Calculated substitution energy and distance to the site's neighbours of point defects in crystals that contain niobium

Here is what I got for 7 point defects in crystals that contain niobium. The table lists their substitution energy and distance to the site's neighbours, all calculated with PET-OMAD-S in UPET.

| crystal | crystal structure | defect | substitution energy (eV) | mean distance to neighbours (Å) |
|---|---|---|---|---|
| HfTa2NbN4 | P-6m2 | Zr-doped, cell of 32 atoms | -0.17 | 2.264 |
| NbRh | P4/mmm | Mo-doped, cell of 32 atoms | 0.35 | 2.750 |
| Nb2GaC | P6_3/mmc | Zn-doped, cell of 32 atoms | 0.69 | 2.967 |
| HfNbC2 | P4/mmm | Zr-doped, cell of 32 atoms | 0.16 | 2.276 |
| TiNbN2 | Pmm2 | Hf-doped, cell of 32 atoms | -0.21 | 2.215 |
| NbB2 | P6/mmm | Ti-doped, +1.2% biaxial strain in the (0001) plane, cell of 24 atoms | -1.10 | 2.408 |
| TiNb3Al2C2 | P3m1 | Zn-doped, cell of 32 atoms | 0.66 | 2.962 |

Crystals with a higher substitution energy mostly have a larger distance to the site's neighbours as well, though not in every case. One case that doesn't fit is Zr-doped HfTa2NbN4 compared with Ti-doped NbB2. The substitution energy of Zr-doped HfTa2NbN4 is -0.17 eV and that of Ti-doped NbB2 is -1.10 eV, but the distance to the site's neighbours of Zr-doped HfTa2NbN4 (2.264 Å) is smaller than the 2.408 Å of Ti-doped NbB2.